Volume per atom, density and formation energy of crystals of three elements

Here are the volume per atom, density and formation energy of 13 crystals of three elements, as obtained from r2SCAN calculations with GPAW. The mean atomic mass column needs no calculation, since it is fixed by the formula.

```
crystal      structure  volume per atom (Å³)  density (g/cm³)  formation energy (eV/atom)  mean atomic mass (u)
MgGa2C2          P-6m2                  13.6             4.57                       0.742                  37.6
ZrSi5C6           P3m1                  11.3             3.72                      -0.207                  25.3
TaCo2Rh         P4/mmm                  12.8            13.07                      -0.232                 100.4
GaInN2            P3m1                  13.6             6.50                      -0.280                  53.1
NiRuGe2         Pmn2_1                  14.1             9.00                      -0.304                  76.3
ZnHg3Te4         P-43m                  33.6             7.27                      -0.306                 147.2
Cr5W2N7          P-6m2                   8.7             9.88                      -0.353                  51.8
ScHfGa4           Pmmm                  17.3             8.06                      -0.495                  83.7
YGa3Te4           I422                  26.9             6.25                      -0.508                 101.1
Ga3TlS4           I422                  22.7             4.96                      -0.649                  67.7
LuAuSn    half-Heusler                  24.0            11.30                      -0.897                 163.5
Li2PdBr4        P4/mmm                  26.2             3.99                      -1.146                  62.8
CsCrCl3           C2/m                  28.4             3.40                      -1.813                  58.3
```

The extremes of the volume per atom are ZnHg3Te4 at 33.6 Å³ and Cr5W2N7 at 8.7 Å³. The volume per atom and the formation energy tend to move in opposite directions in this table. ZnHg3Te4 has a larger volume per atom than Ga3TlS4 (33.6 Å³ vs. 22.7 Å³), yet the formation energy of ZnHg3Te4 is higher: -0.306 eV/atom vs. -0.649 eV/atom.